### Results for films with (11-20) faces: minimum direct gap, electron affinity and ionisation energy

For 16 films with (11-20) faces, the minimum direct gap, electron affinity and ionisation energy come from calculations with HSE06@PBE in GPAW. The table collects them. The crystal structures were relaxed beforehand with another method, PBE.

```
crystal,crystal structure,film,minimum direct gap (eV),electron affinity (eV),ionisation energy (eV)
LiNbS2(11-20),P6_3/mmc,8.4 Å,0.5,3.66,4.2
YAl6In2N9(11-20),–,"10 Å, Y at the surface",2.5,2.30,4.8
LaAgO2(11-20),R-3m,5.8 Å,3.6,1.55,5.0
Ge2SnTe2Se(11-20),P3m1,4.2 Å,1.4,3.79,5.0
CaCN2(11-20),R-3m,7.4 Å,4.3,1.40,5.5
CsRbI2(11-20),R-3m,8.1 Å,4.1,1.62,5.7
Li2IrReO6(11-20),R-3,5.1 Å,1.7,4.25,5.9
InAlN2(11-20),R3m,10.0 Å,1.9,4.17,6.0
Ga3AlN4(11-20),P3m1,8.0 Å,3.0,3.59,6.6
Zn2CdHgS4(11-20),P3m1,8.0 Å,2.6,4.11,6.7
KNaCl2(11-20),R-3m,10.6 Å,5.6,1.42,7.0
RbClO3(11-20),R3m,12.1 Å,6.7,0.84,7.5
BN(11-20),wurtzite,7.7 Å,5.7,2.08,7.5
YAlO3(11-20),R-3c,10.6 Å,5.7,2.10,7.7
Li2TaSbO6(11-20),R-3,5.2 Å,4.2,3.73,7.9
LuF3(11-20),P-3m1,3.9 Å,10.0,1.81,11.8
```

The minimum direct gap and the ionisation energy tend to rise together. A larger minimum direct gap usually comes with a higher ionisation energy. An exception to the trend: CaCN2(11-20) has a larger minimum direct gap than Zn2CdHgS4(11-20) (4.3 eV against 2.6 eV), but a lower ionisation energy (5.5 eV against 6.7 eV). Likewise, LaAgO2(11-20) and InAlN2(11-20) run against the tendency. For LaAgO2(11-20), the minimum direct gap is 3.6 eV and the ionisation energy is 5.0 eV. For InAlN2(11-20), the values are 1.9 eV and 6.0 eV. So LaAgO2(11-20) has the larger minimum direct gap but the lower ionisation energy. The highest ionisation energy belongs to LuF3(11-20), at 11.8 eV. The lowest belongs to LiNbS2(11-20), at 4.2 eV.